Results for crystals that contain antimony: band gaps

For 10 crystals that contain antimony, the band gaps were calculated with PW91 using SIESTA, and the results are collected in the table below. All structures were first relaxed with PBE and then used unchanged in the calculations. The calculations do not produce the mean atomic mass, which is determined by the formula of each crystal.

| crystal | structure | mean atomic mass (u) | band gap (eV) |
|---|---|---|---|
| GaSb | zinc blende | 95.7 | 0.000 |
| MnPd2Sb | Heusler | 97.4 | 0.000 |
| Mn2CoNiSb2 | R3m | 78.5 | 0.000 |
| AlInSbAs | R3m | 84.6 | 0.000 |
| TaPb2SbO6 | P4/mmm | 81.3 | 0.000 |
| GaAlSb2 | P3m1 | 85.1 | 0.204 |
| Pb4BiSb3O14 | R-3m | 74.0 | 1.201 |
| Sn4BiSb3O14 | R-3m | 57.9 | 2.051 |
| AlSbO4 | P3_121 | 35.5 | 2.643 |
| Li2TaSbO6 | R-3 | 41.3 | 2.735 |

There is a broad tendency for a higher mean atomic mass to go with a smaller band gap. For GaAlSb2 and Mn2CoNiSb2 the pattern is reversed: GaAlSb2 has the higher mean atomic mass (85.1 u vs 78.5 u) but the larger band gap (0.204 eV vs 0.000 eV).